Elastic constant C33 and band gap of crystals of the CdI2 type

The elastic constant C33 and band gap of 7 crystals of the CdI2 type are tabulated below. I obtained them from calculations with vdW-DF-C09, carried out in SIESTA 5.4.2.

| crystal | C33 (GPa) | band gap (eV) |
|---|---|---|
| MgCl2 | 32.8 | 5.5 |
| PtSe2 | 48.2 | 0.0 |
| CdCl2 | 28.5 | 3.6 |
| VS2 | 58.9 | 0.0 |
| TiS2 | 60.1 | 0.0 |
| ZrS2 | 54.0 | 0.5 |
| PtTe2 | 55.1 | 0.0 |

Band gap and elastic constant C33 broadly move in opposite directions. Most crystals with a larger band gap have a lower elastic constant C33. I find that MgCl2 and CdCl2 break the tendency. MgCl2 has the larger band gap (5.5 eV to 3.6 eV), while its elastic constant C33, 32.8 GPa, is higher than that of CdCl2, 28.5 GPa. TiS2 has the highest elastic constant C33 in the table, at 60.1 GPa, and CdCl2 the lowest elastic constant C33, at 28.5 GPa.